Mean nearest-neighbour distance and surface energy across films with (110) faces

The table below collects the mean nearest-neighbour distance and surface energy for 13 films with (110) faces, computed with PET-OMat-S in UPET.

```
crystal	crystal structure	film	mean nearest-neighbour distance (Å)	surface energy (J/m²)
ZnCu(110)	CsCl type	12.4 Å	2.564	1.116
Fe5Co4Ni(110)	P4/mmm	7.9 Å	2.409	2.173
TiNbSi4(110)	F222	6.2 Å	2.456	2.266
Ta2CN(110)	Cmc2_1	12.4 Å	2.176	2.619
NbFeSb(110)	half-Heusler	10.4 Å	2.501	1.716
InAs(110)	zinc blende	13.1 Å	2.664	0.449
CsKTe3(110)	Cmc2_1	13.9 Å	3.164	0.118
LiMg(110)	CsCl type	14.5 Å	2.935	0.613
AlCo(110)	CsCl type	18.1 Å	2.446	2.077
TiN(110)	rock salt	7.5 Å	2.030	2.669
CdGeAs2(110)	I-42d	8.4 Å	2.501	0.443
MgZrInRu(110)	P4mm	4.6 Å	2.703	1.188
TiCo2Hg(110)	Heusler	8.6 Å	2.450	1.325
```

Most of the time, the crystal with the larger mean nearest-neighbour distance is the one with the lower surface energy. One exception is MgZrInRu(110) against CdGeAs2(110): MgZrInRu(110) has the larger mean nearest-neighbour distance (2.703 Å against 2.501 Å), yet its surface energy is higher, 1.188 J/m² against 0.443 J/m².